What follows are the calculated formation energies of 14 crystals of three elements. The method was PBEsol, and the program was Quantum ESPRESSO 7.5. The mean atomic mass is not a computed result. It follows directly from each formula.

```
crystal   structure  mean atomic mass (u)  formation energy (eV/atom)
Zn3BeTe4       P3m1                 89.44                       −0.35
GaIn3P4          Cm                 67.26                       −0.24
Mg2SiO4        Pnma                 20.10                       −2.91
Al4AsP3        R-3m                 34.47                       −0.34
BaNbO3     P6_3/mmc                 55.65                       −2.92
TiPtSi2      P2_1/m                 74.78                       −0.64
Ca2SbF       P4/mmm                 55.23                       −2.08
Ta2W2Mo        Fmm2                165.11                       −0.05
Zr3HfGa2       Fmm2                 98.60                       −0.49
Ga3Sb2As      P-4m2                 87.94                       −0.16
Na4I3F        Pm-3m                 61.46                       −1.55
NbVN2          Fdd2                 42.97                       −1.34
TiVN2        P4/mmm                 31.71                       −1.57
ScNi2Sb     Heusler                 71.03                       −0.58
```

Crystals with a higher formation energy tend to have a higher mean atomic mass as well. Al4AsP3 and TiPtSi2 break the pattern. The formation energy of Al4AsP3, −0.34 eV/atom, is higher than the −0.64 eV/atom of TiPtSi2. Even so, its mean atomic mass is lower: 34.47 u against 74.78 u.